## Computed refractive index, volume per atom, static permittivity and birefringence of crystals of space group P4/nmm that contain fluorine

Using Quantum ESPRESSO at the PBEsol level, we obtain the refractive index, volume per atom, static permittivity and birefringence of 9 crystals of space group P4/nmm that contain fluorine, listed in the table.

```
crystal  long-wavelength refractive index  volume per atom (Å³)  static relative permittivity  birefringence, extraordinary less ordinary index
SrCaF4                               1.52                 14.54                          7.99                                              0.00
SrIF                                 1.91                 26.20                          7.81                                             -0.10
LaOF                                 1.91                 15.59                         14.52                                             -0.12
BaSrF4                               1.53                 17.60                          7.93                                              0.00
CaClF                                1.78                 16.64                         10.65                                             -0.03
CaIF                                 1.96                 23.76                          8.55                                             -0.16
SrClF                                1.73                 19.22                          8.80                                             -0.02
BaLiTeF                              2.20                 23.98                         11.09                                             -0.17
SrBrF                                1.82                 21.20                          9.30                                             -0.04
```

SrIF gives the largest volume per atom, 26.20 Å³. At the other end, SrCaF4 gives 14.54 Å³. The refractive index and the volume per atom tend to move together: where the refractive index is higher, the volume per atom is usually larger too. LaOF departs from this tendency. Its refractive index is higher than that of SrClF (1.91 against 1.73), but its volume per atom is smaller (15.59 Å³ against 19.22 Å³). The volume per atom rises steadily through the series SrClF 19.22 Å³, SrBrF 21.20 Å³, SrIF 26.20 Å³, in which one element descends its group.